**Calculated volume per atom and density of elemental crystals**

Below are the volume per atom and density of 9 elemental crystals. The values are results of PET-OMAD-S calculations carried out with UPET.

```
crystal        volume per atom (Å³)  density (g/cm³)
Ru (Fmm2)                    13.460            12.47
Ir (Fd-3m)                   15.089            21.15
Ta (P4_2/mnm)                17.997            16.70
Nb (fcc)                     18.129             8.51
Sc (R-3m)                    23.595             3.16
Sn (P-62m)                   26.285             7.50
Lu (R-3m)                    27.047            10.74
Ca (hcp)                     40.618             1.64
K (P6_3/mmc)                 71.048             0.91
```

The volume per atom ranges from 13.460 Å³ for Ru to 71.048 Å³ for K. A higher density usually goes together with a smaller volume per atom in this table. Lu has a higher density than Sc (10.74 g/cm³ against 3.16 g/cm³), but its volume per atom is larger (27.047 Å³ against 23.595 Å³). The atoms of Lu are heavier on average than those of Sc (175 u against 45 u). This is why Lu is denser despite taking up more volume per atom.